We calculated formation energy, maximum zone-centre phonon frequency without LO shift, density and volume per atom for 10 crystals of space group I-4m2 with PET-OMat-S, using UPET, and put the results in the table below.

| crystal | formation energy (eV/atom) | max. phonon at Γ, no LO shift (cm⁻¹) | density (g/cm³) | volume per atom (Å³) |
|---|---|---|---|---|
| Al3P2N | -0.6781 | 525 | 2.59 | 16.77 |
| Si5Ge | 0.0100 | 491 | 2.82 | 20.89 |
| Y2GeS4 | -1.4863 | 263 | 3.77 | 23.82 |
| AlGa2SbAs2 | -0.2922 | 346 | 4.72 | 25.69 |
| Zn2PbSeS2 | -0.5694 | 276 | 5.12 | 26.00 |
| CaCoNiGe2 | -0.4869 | 262 | 6.08 | 16.55 |
| NbCoNiSi2 | -0.5590 | 530 | 6.85 | 12.93 |
| GePb2 | 0.2745 | 164 | 7.36 | 36.65 |
| Hg5TeSe2S2 | -0.1476 | 224 | 7.39 | 30.38 |
| TaMnC | -0.1336 | 793 | 11.10 | 12.36 |

Of all the crystals listed, TaMnC comes out with the highest maximum zone-centre phonon frequency without LO shift, 793 cm⁻¹, while GePb2 has the lowest, 164 cm⁻¹. Volume per atom and maximum zone-centre phonon frequency without LO shift mostly pull in opposite directions in this table. It doesn't hold for AlGa2SbAs2 compared with CaCoNiGe2. Its volume per atom is larger (25.69 Å³ against 16.55 Å³), yet its maximum zone-centre phonon frequency without LO shift, at 346 cm⁻¹, is higher than that of CaCoNiGe2, at 262 cm⁻¹.